**Formation energy and mean nearest-neighbour distance of crystals that contain mercury, as calculated**

What you see in the table are the formation energy and mean nearest-neighbour distance of 11 crystals that contain mercury, calculated with PET-OMAD-S using UPET 0.3.1. The column with the mean atomic mass needs no calculation at all. You can read it off the formula.

```
crystal        structure  formation energy (eV/atom)  mean nearest-neighbour distance (Å)  mean atomic mass (u)
Zn5HgSe2S4            Cm                       -0.67                                2.356                  67.8
CdHgAs4           P222_1                        0.01                                2.531                 102.1
CdHgAsBr             R3m                       -0.21                                2.633                 117.0
Cd3Hg2Se5          I-4m2                       -0.42                                2.638                 113.3
Hg4Te3S            P-43m                       -0.13                                2.672                 152.2
Hg2TeSe             P3m1                       -0.15                                2.697                 151.9
CdHgS2            P4/mmm                       -0.31                                2.711                  94.3
ZnCdHgTe3           P3m1                       -0.29                                2.723                 126.9
Mg2ZnCdHg2Te6     Pmn2_1                       -0.44                                2.745                 116.1
CaHgGeSb2          P-6m2                       -0.21                                2.794                 111.4
Al5Hg              P-6m2                        0.09                                2.859                  55.9
```

If you look for a relation between the formation energy and the mean nearest-neighbour distance here, you won't find a clear one. Averaged over the 3 crystals that contain zinc, the formation energy is -0.47 eV/atom. Over the remaining crystals it is -0.17 eV/atom. If you scan the formation energy column, the top value belongs to Al5Hg with 0.09 eV/atom and the bottom value to Zn5HgSe2S4 with -0.67 eV/atom.